The table below lists the density and Grüneisen parameter of 12 crystals of two elements, calculated with LDA in VASP.

| crystal | structure | density (g/cm³) | Grüneisen parameter at 300 K |
|---|---|---|---|
| AlN | wurtzite | 3.31 | 0.713 |
| BeSe | zinc blende | 4.42 | 0.836 |
| ZnTe | zinc blende | 5.92 | 0.867 |
| SiO2 | rutile | 4.31 | 1.147 |
| HfB2 | P6/mmm | 11.59 | 1.367 |
| CaTl | CsCl type | 7.66 | 1.568 |
| Be5Pt | F-43m | 7.78 | 1.592 |
| AlB2 | P6/mmm | 3.24 | 1.636 |
| BaCl2 | fluorite | 3.76 | 1.648 |
| AlN | rock salt | 4.20 | 1.660 |
| BePd | CsCl type | 8.95 | 1.944 |
| MgAg | CsCl type | 6.46 | 2.050 |

At 2.050, the Grüneisen parameter of MgAg is the largest in the set. At the other end, AlN (wurtzite) has a Grüneisen parameter of 0.713. In this table, the density and the Grüneisen parameter show no clear relationship.